### Crystals of space group R3m: Young's modulus, elastic constant C12, elastic constant C13 and basal-plane lattice thermal conductivity at 300 K

The following values of Young's modulus, elastic constant C12, elastic constant C13 and basal-plane lattice thermal conductivity at 300 K were calculated for 10 crystals of space group R3m with PET-OMAD-S, using UPET.

```
crystal     Young's modulus (GPa)  C12 (GPa)  C13 (GPa)  basal-plane lattice thermal conductivity at 300 K (W/(m K))
AlGa3InN5                  222.37     107.39       85.4                                                           76
Ga2In5N7                   150.61      97.02       84.5                                                           49
Ga3In2P5                    93.72      46.21       39.0                                                           31
AlGa2In2P5                  93.45      47.74       40.1                                                           31
Ga2In5P7                    85.67      44.76       39.7                                                           29
AlGa3InAs5                  83.29      38.85       32.5                                                           18
Ga2In5As7                   68.15      34.42       31.1                                                           12
Zn5Te2Se3                   63.64      38.82       33.9                                                           11
Ga2In5Sb7                   54.78      25.93       25.4                                                            8
Ge11Pb3                     57.90      33.08       32.2                                                            4
```

- AlGa3InN5 shows the highest basal-plane lattice thermal conductivity at 300 K, 76 W/(m K), while Ge11Pb3 shows the lowest basal-plane lattice thermal conductivity at 300 K, 4 W/(m K).
- As a rule, though with exceptions, the crystals with a higher Young's modulus also have a higher basal-plane lattice thermal conductivity at 300 K.
- Ge11Pb3 and Ga2In5Sb7 run against this tendency: Ge11Pb3 has the higher Young's modulus (57.90 GPa against 54.78 GPa), yet its basal-plane lattice thermal conductivity at 300 K is lower (4 W/(m K) against 8 W/(m K)).

It is not clear from such calculations that all of these crystals can be made, and some of them are purely hypothetical.